Distance to the site's neighbours and density of states near the Fermi level for cadmium-doped crystals that contain aluminium

This table holds calculated distance to the site's neighbours and density of states near the Fermi level for 20 cadmium-doped crystals that contain aluminium. The calculations used r2SCAN as implemented in the unnamed code.

\begin{tabular}{lrrrr}
\hline
crystal & crystal structure & defect & mean distance to neighbours (Å) & DOS within 0.4 eV of the Fermi level (states/eV per atom) \\
\hline
AlGaPN & Pmm2 & Cd-doped, cell of 32 atoms & 2.3790 & 0.11 \\
Al6Ni2CuPt & P3m1 & Cd-doped, cell of 30 atoms & 2.5795 & 0.24 \\
TiAlCo2 & Heusler & Cd-doped, cell of 32 atoms & 2.6021 & 0.40 \\
TiAlCu2 & Heusler & Cd-doped, cell of 32 atoms & 2.6694 & 0.40 \\
Ti2Al2NiCu2Ir & P-4m2 & Cd-doped, cell of 32 atoms & 2.6721 & 0.52 \\
LuAl7Au3 & R-3c & Cd-doped, cell of 44 atoms & 2.6823 & 0.15 \\
Al5Ni3 & C2/m & Cd-doped, cell of 32 atoms & 2.7157 & 0.38 \\
Al4CuPt3 & R3 & Cd-doped, cell of 32 atoms & 2.7445 & 0.24 \\
AlPd & CsCl type & Cd-doped, cell of 32 atoms & 2.7604 & 0.31 \\
Al3Ni & Cmmm & Cd-doped, cell of 32 atoms & 2.7696 & 0.41 \\
Al5W & P6\_322 & Cd-doped, cell of 36 atoms & 2.8182 & 0.17 \\
Al3Ru2 & I4/mmm & Cd-doped, cell of 45 atoms & 2.8188 & 0.31 \\
MnAl12 & Im-3 & Cd-doped, cell of 26 atoms & 2.8331 & 0.30 \\
Al5Mo & R-3c & Cd-doped, cell of 36 atoms & 2.8359 & 0.20 \\
CaAl2 & cubic Laves & Cd-doped, cell of 48 atoms & 2.8679 & 0.47 \\
Al & fcc & Cd-doped, cell of 27 atoms & 2.8737 & 0.35 \\
TiAl & P4/mmm & Cd-doped, cell of 32 atoms & 2.8886 & 0.84 \\
Al3Cu & P4/mmm & Cd-doped, cell of 32 atoms & 2.9008 & 0.33 \\
Al12CuRu & Amm2 & Cd-doped, cell of 56 atoms & 2.9194 & 0.37 \\
Nb2AlC & P6\_3/mmc & Cd-doped, cell of 32 atoms & 3.0198 & 0.36 \\
\hline
\end{tabular}

Range of the distance to the site's neighbours: from 2.3790 Å for Cd-doped AlGaPN to 3.0198 Å for Cd-doped Nb2AlC. No clear relation between the distance to the site's neighbours and the density of states near the Fermi level is seen in this table. Cd-doped CaAl2 (2.8679 Å) and Cd-doped TiAl (2.8886 Å) match in distance to the site's neighbours. Their density of states near the Fermi level differs: 0.47 states/eV per atom for Cd-doped CaAl2, 0.84 states/eV per atom for Cd-doped TiAl.